### Volume per atom, density of states near the Fermi level, density and Fermi velocity of crystals that contain tellurium

The following table gives the volume per atom, density of states near the Fermi level, density and Fermi velocity of 10 crystals that contain tellurium. The values are results of WC calculations carried out in GPAW.

| crystal | structure | volume per atom (Å³) | DOS within 0.2 eV of the Fermi level (states/eV per atom) | density (g/cm³) | mean Fermi velocity (×10⁵ m/s) |
|---|---|---|---|---|---|
| MgTe2 | R-3m | 32.3 | 0.18 | 4.79 | 3.4 |
| Ga2TeS | R-3m | 20.9 | 0.43 | 5.93 | 8.6 |
| BeTe | NiAs type | 18.8 | 0.17 | 6.02 | 5.6 |
| LaTe | rock salt | 32.7 | 0.68 | 6.77 | 6.5 |
| Zn2TeSe | P-6m2 | 20.6 | 0.22 | 6.79 | 5.7 |
| CdTe | rock salt | 26.9 | 0.44 | 7.42 | 5.9 |
| PtGeTeS | R3m | 19.7 | 0.51 | 9.01 | 8.4 |
| PdTe | NiAs type | 21.1 | 0.48 | 9.22 | 6.0 |
| PdTe | rock salt | 20.9 | 0.61 | 9.29 | 9.5 |
| HgTe | rock salt | 27.2 | 0.56 | 10.00 | 8.5 |

The density of states near the Fermi level and the Fermi velocity broadly go together: crystals whose density of states near the Fermi level is higher mostly have a higher Fermi velocity. LaTe and Ga2TeS do not fit the pattern. With 0.68 states/eV per atom, LaTe has a higher density of states near the Fermi level than Ga2TeS with 0.43 states/eV per atom, yet the Fermi velocity of LaTe (6.5 ×10⁵ m/s) is lower than that of Ga2TeS (8.6 ×10⁵ m/s). The highest density of states near the Fermi level belongs to LaTe (0.68 states/eV per atom) and the lowest to BeTe (0.17 states/eV per atom).